Here I collect 6 point defects in crystals that contain ruthenium and give their gap between filled and empty levels and maximum atomic spin moment, each calculated with HSE06 using VASP. For the structures themselves I relied on a prior relaxation with r2SCAN.

```
crystal,crystal structure,defect,gap between filled and empty levels (eV),max. spin moment of an atom (μB)
Ba2LaRuO6,R-3,"N-doped, cell of 30 atoms",1.7,2.203
SrRu2O6,P-31m,"Ir-doped, cell of 27 atoms",1.0,2.028
LiRuBi2O6,P2_1/c,"O vacancy (4-fold site), cell of 39 atoms",0.7,2.029
RuS2,Pa-3,"Cl-doped, cell of 24 atoms",0.4,0.365
RuSi,P2_13,12.5% Ir,0.0,0.182
RuTe2,Pa-3,"Ru vacancy, cell of 23 atoms",0.0,0.001
```

Crystals with a larger maximum atomic spin moment mostly have a larger gap between filled and empty levels as well. The tendency does not hold for the O vacancy in LiRuBi2O6 and Ir-doped SrRu2O6. The maximum atomic spin moment of the O vacancy in LiRuBi2O6 is 2.029 μB and that of Ir-doped SrRu2O6 is 2.028 μB, but the gap between filled and empty levels of the O vacancy in LiRuBi2O6, 0.7 eV, is smaller than the 1.0 eV of Ir-doped SrRu2O6. The mean gap between filled and empty levels is 1.1 eV for the 3 crystals that contain oxygen and 0.1 eV for all other crystals here.